All ionisation energy and band gap values in the following table come from HSE06@PBE calculations in GPAW. The table covers 6 sheets that contain molybdenum. The crystal structures come from an earlier relaxation with rVV10.

| crystal | form | ionisation energy (eV) | band gap (eV) |
|---|---|---|---|
| W2MoS6 | single layer | 5.99 | 2.290 |
| MoS2 | single layer | 6.14 | 2.267 |
| WMoSe4 | single layer | 5.33 | 1.903 |
| MoTe2 | single layer | 4.97 | 1.546 |
| MoSe2 | 3 layers | 5.19 | 1.469 |
| WMoTe4 | 4 layers | 4.79 | 1.258 |

The highest ionisation energy in the table belongs to MoS2 (6.14 eV), the lowest to WMoTe4 (4.79 eV). A larger band gap tends to come with a higher ionisation energy here, although the pattern is not strict. Compare W2MoS6 with MoS2: with band gap values of 2.290 eV and 2.267 eV, the band gap of W2MoS6 is larger. Its ionisation energy, however, is lower, at 5.99 eV against 6.14 eV.